For this exercise, 7 point defects in crystals that contain sodium were calculated with PBE in GPAW, and the table gives their maximum gap near the Fermi level and maximum atomic spin moment. The crystal structures used here had been relaxed beforehand with PBEsol.

```
crystal	crystal structure	defect	max. gap near the Fermi level (eV)	max. spin moment of an atom (μB)
NaHO	P2_1/m	H vacancy, cell of 23 atoms	2.773	0.458
NaScO2	R-3m	Pb-doped, +4.5% biaxial strain in the (0001) plane, cell of 28 atoms	3.078	0.096
NaH	rock salt	Na vacancy, cell of 31 atoms	3.680	0.025
KNaI2	R-3m	Te-doped, cell of 28 atoms	2.798	0.324
NaI	rock salt	Te-doped, cell of 32 atoms	3.083	0.301
Na2Cd3S4	P-43m	Pt-doped, cell of 36 atoms	0.468	0.511
NaNO3	R-3c	Ge-doped, cell of 30 atoms	2.935	0.132
```

If we order the crystals by maximum gap near the Fermi level, the maximum atomic spin moment mostly falls along the list. Not every pair follows this. Although Te-doped NaI has a larger maximum gap near the Fermi level than Pb-doped NaScO2 (3.083 eV against 3.078 eV), its maximum atomic spin moment is larger (0.301 μB against 0.096 μB).